Mean nearest-neighbour distance, density and formation energy of crystals that contain calcium

Using revPBE as implemented in SIESTA 5.4.2, the mean nearest-neighbour distance, density and formation energy of 19 crystals that contain calcium were calculated. The results are shown below. The mean atomic mass is included for comparison. It follows from the formula and was not calculated.

```
crystal,structure,mean nearest-neighbour distance (Å),density (g/cm³),formation energy (eV/atom),mean atomic mass (u)
CaMg2Ni3H9,P-3m1,1.85,3.7,-0.2447,18.26
CaMgTi4O8,Amm2,2.06,4.3,-2.8089,27.42
CaTi2O4,Cmcm,2.07,4.2,-2.8986,28.54
Ca4ZnO5,I4/m,2.33,3.7,-2.5947,30.57
SrCaTi2O6,Cmcm,2.09,4.4,-3.1829,31.94
SrCaTi2O6,Amm2,2.04,4.3,-3.1043,31.94
BaCa2Ti3O9,Cmmm,2.12,4.5,-3.0601,33.67
BaCaTi2O6,Cmcm,2.13,4.9,-3.1321,36.91
Ca2ZrSnO6,P4/mmm,2.23,4.5,-2.4789,38.61
SrCaRu2O6,Imm2,2.09,5.7,-1.7550,42.58
CaTi2PbO6,Cmcm,2.11,6.0,-2.7269,43.90
BaCaZr2O6,Amm2,2.17,5.1,-3.2138,45.59
CaLa2SnO6,R-3,2.20,5.7,-2.7941,53.26
CaGa2,P6/mmm,2.80,4.1,-0.5007,59.84
Sr3Ca,Cu3Au type,4.10,2.6,0.0053,75.73
CaSn3,Cu3Au type,3.43,5.8,-0.3558,99.05
CaCuPt4,Cmmm,2.72,13.4,-0.4938,147.32
CaBi3,Cu3Au type,3.59,8.4,-0.3889,166.75
CaPt5,P6/mmm,2.78,14.9,-0.5375,169.25
```

Where the density is higher, the mean atomic mass is mostly higher as well. Not every pair follows the pattern. For BaCa2Ti3O9 and Sr3Ca, the densities are 4.5 g/cm³ and 2.6 g/cm³, so BaCa2Ti3O9 has the higher density, yet the mean atomic masses are 33.67 u and 75.73 u, and the mean atomic mass of BaCa2Ti3O9 is the lower one. Although its atoms are heavier, Sr3Ca is the less dense of the two because they take up more room, 48.648 Å³ per atom against 12.384 Å³ for BaCa2Ti3O9. Density is the mean atomic mass divided by the volume per atom, so the larger volume accounts for the result.

With revPBE, calculated volumes are usually slightly too large, and the densities correspondingly slightly too low.